Using VASP 6.6.1 with SCAN, the volume per atom and elastic constant C11 were calculated for each of 10 crystals with the rock-salt structure, and the table records the results.

```
crystal	volume per atom (Å³)	C11 (GPa)
CsI	58.3	25.2
NaI	33.1	40.1
InSe	25.1	76.1
InS	22.2	76.3
SnSe	27.0	138.3
LiF	7.8	155.8
ZrC	13.0	479.2
VC	8.9	672.6
TaC	11.0	766.9
TaN	10.5	777.0
```

- The table showed a tendency for the elastic constant C11 to be lower in crystals whose volume per atom was larger.
- Comparing TaC with LiF gave a counterexample. The volume per atom of TaC, 11.0 Å³, was larger than that of LiF, 7.8 Å³, whereas its elastic constant C11, 766.9 GPa, was higher than the 155.8 GPa found for LiF.
- In this set, the elastic constant C11 ranged from 25.2 GPa for CsI to 777.0 GPa for TaN.
- The 3 crystals that contain carbon had a mean elastic constant C11 of 639.6 GPa, against 184.1 GPa for the rest.